# Crystals of space group Cmc2_1, computed band gaps

Calculated values of band gaps for 12 crystals of space group Cmc2_1 follow. Method: r2SCAN. Program: GPAW. The mean atomic mass requires no calculation beyond the formula.

| crystal | mean atomic mass (u) | band gap (eV) |
|---|---|---|
| PdBi | 157.7 | 0.000 |
| BaSrHgP2 | 97.5 | 0.708 |
| TaMo3As4 | 96.1 | 0.000 |
| Cd3TeS2 | 88.2 | 1.419 |
| BaSrCdP2 | 79.9 | 1.242 |
| MgZn2TeSe2 | 73.4 | 1.652 |
| BaSrZnP2 | 70.5 | 0.927 |
| MoAsP | 67.3 | 0.000 |
| BaZnF4 | 46.5 | 5.365 |
| Zr3N2O3 | 43.7 | 3.239 |
| Ge2N2O | 37.9 | 3.407 |
| B2O3 | 13.9 | 9.339 |

In most cases, the mean atomic mass is lower where the band gap is larger. Cd3TeS2 runs against this: its band gap is larger than that of MoAsP (1.419 eV against 0.000 eV), yet its mean atomic mass is higher (88.2 u against 67.3 u).